The table lists formation energy, density and mean nearest-neighbour distance for 6 crystals of space group I4/mcm, calculated with revTPSS in VASP. The mean atomic mass follows directly from the composition and was not calculated.

\begin{tabular}{lrrrr}
\hline
crystal & formation energy (eV/atom) & density (g/cm³) & mean nearest-neighbour distance (Å) & mean atomic mass (u) \\
\hline
TiV4Si3 & -0.652 & 5.3 & 2.44 & 42 \\
TaV4Si3 & -0.581 & 7.2 & 2.45 & 59 \\
Ti2Rh & -0.400 & 6.9 & 2.62 & 66 \\
Zr2Rh & -0.544 & 8.1 & 2.79 & 95 \\
Hf2Rh & -0.552 & 13.5 & 2.75 & 153 \\
RhPb2 & -0.114 & 13.4 & 2.88 & 172 \\
\hline
\end{tabular}

The density is highest for Hf2Rh, at 13.5 g/cm³, and lowest for TiV4Si3, at 5.3 g/cm³. Crystals with a higher mean atomic mass mostly have a higher density as well.

Compare Ti2Rh and TaV4Si3: the mean atomic mass is higher for Ti2Rh (66 u, against 59 u), but the density is lower (6.9 g/cm³, against 7.2 g/cm³). Ti2Rh is less dense than TaV4Si3 because its atoms take up more room (16.048 Å³ against 13.466 Å³ per atom). This more than offsets their greater mass. Going down the group, the density increases at every step: Ti2Rh 6.9 g/cm³, Zr2Rh 8.1 g/cm³, Hf2Rh 13.5 g/cm³.